**Effective hole mass, formation energy and band gap of crystals of four elements from calculation**

This table holds calculated values, not measured ones: the effective hole mass, formation energy and band gap of 15 crystals of four elements, obtained with optB88-vdW in SIESTA 5.4.2. Unlike the other columns, the mean atomic mass follows from the formula alone.

| crystal | hole mass (mₑ) | formation energy (eV/atom) | mean atomic mass (u) | band gap (eV) |
|---|---|---|---|---|
| Cd2SiGeN4 (I-4) | 1.10 | -0.4999 | 47.70 | 1.19 |
| NaMn2InSe4 (I-42m) | 1.61 | -0.6433 | 70.45 | 1.41 |
| Mg2GeSnN4 (Pc) | 0.49 | -0.7198 | 37.00 | 1.63 |
| Zn2CdSe2S (I-4m2) | 0.24 | -0.7608 | 72.20 | 1.09 |
| Zn4CdSe2S3 (R3m) | 0.36 | -0.8744 | 62.81 | 1.31 |
| TaSbN2O (Fmmm) | 0.14 | -1.0883 | 69.34 | 0.31 |
| Mg2SiGeN4 (Pc) | 1.60 | -1.1561 | 25.67 | 3.21 |
| NaLiAl2S4 (C222_1) | 1.07 | -1.4748 | 26.52 | 3.43 |
| Y6ScInN8 (P2/m) | 0.44 | -1.9470 | 50.33 | 0.53 |
| LiLu4InS8 (F-43m) | 0.48 | -1.9773 | 77.01 | 0.54 |
| MgZn2CdO4 (Pm) | 0.60 | -1.9925 | 41.43 | 0.91 |
| SrZnSO (Cmcm) | 0.62 | -2.1035 | 50.26 | 2.25 |
| MgHgHF3 (Cmcm) | 1.87 | -2.2517 | 47.15 | 3.12 |
| Sc2GaInO6 (R3) | 3.15 | -2.9795 | 37.04 | 2.95 |
| Hf2SiGeO8 (I-4m2) | 2.60 | -3.1350 | 48.81 | 4.44 |

Crystals with a larger band gap mostly have a larger effective hole mass as well. Compare Mg2GeSnN4 with Cd2SiGeN4. Although Mg2GeSnN4 has the larger band gap, 1.63 eV against 1.19 eV, its effective hole mass of 0.49 mₑ is smaller than that of Cd2SiGeN4, 1.10 mₑ. Of all the crystals here, Hf2SiGeO8 has the largest band gap (4.44 eV), while TaSbN2O has the smallest (0.31 eV).